Computed values of volume per atom and elastic constant C12 for crystals of space group P-6m2

For 8 crystals of space group P-6m2, the table gives the volume per atom and elastic constant C12 as calculated with PET-OMAD-S in UPET.

| crystal | volume per atom (Å³) | C12 (GPa) |
|---|---|---|
| K2Be2AsP | 21.2 | 25 |
| TiNb4AlC2 | 14.5 | 106 |
| ScTi6Mo | 17.0 | 107 |
| InCuAu2 | 17.0 | 110 |
| TiWN2 | 9.7 | 153 |
| Mo2AsN | 12.6 | 158 |
| ZrNb2MoN4 | 10.6 | 191 |
| TaMo4CN4 | 10.1 | 201 |

As a tendency, the elastic constant C12 is lower in those crystals whose volume per atom is larger. ZrNb2MoN4 and TiWN2 go against this tendency: ZrNb2MoN4 has the larger volume per atom of the two (10.6 Å³ against 9.7 Å³), yet its elastic constant C12, 191 GPa, is higher than that of TiWN2, 153 GPa.

The 4 crystals that contain nitrogen have a mean elastic constant C12 of 176 GPa, the others one of 87 GPa. The elastic constant C12 ranges from 25 GPa for K2Be2AsP to 201 GPa for TaMo4CN4.